Change in volume per atom, substitution energy and density of states near the Fermi level of nickel-doped crystals that contain ruthenium

Below you will find 8 nickel-doped crystals that contain ruthenium, each with its change in volume per atom, substitution energy and density of states near the Fermi level as calculated in VASP with PBEsol.

```
crystal   crystal structure                      defect  change in volume (%)  substitution energy (eV)  DOS within 0.4 eV of the Fermi level (states/eV per atom)
Ru6WMo                P-6m2  Ni-doped, cell of 24 atoms                  -0.8                    -0.094                                                        0.9
LaRu2Si2             I4/mmm  Ni-doped, cell of 25 atoms                  -1.2                     2.750                                                        0.6
Al6Cu2Ru              P-3m1  Ni-doped, cell of 36 atoms                  -0.5                    -0.768                                                        0.4
Al4CuRu                I422  Ni-doped, cell of 24 atoms                   0.1                    -0.820                                                        0.5
RuB2                   Pmmn  Ni-doped, cell of 24 atoms                  -1.2                     1.456                                                        0.3
Al4RhRu3              Im-3m  Ni-doped, cell of 32 atoms                  -0.5                     0.682                                                        0.6
LaRuSi               P4/nmm  Ni-doped, cell of 24 atoms                  -1.2                     0.155                                                        0.6
TaCo2Ru              P4/mmm  Ni-doped, cell of 32 atoms                  -0.8                    -0.274                                                        1.0
```

The substitution energy is highest for Ni-doped LaRu2Si2 (2.750 eV) and lowest for Ni-doped Al4CuRu (-0.820 eV). On the whole, the substitution energy goes down as the change in volume per atom goes up: where the change in volume per atom is larger, the substitution energy is mostly lower. Compare Ni-doped Al4RhRu3 with Ni-doped Ru6WMo: the change in volume per atom is -0.5 % for Ni-doped Al4RhRu3 and -0.8 % for Ni-doped Ru6WMo, so Ni-doped Al4RhRu3 has the larger change in volume per atom. Even so, its substitution energy of 0.682 eV is higher than the -0.094 eV of Ni-doped Ru6WMo.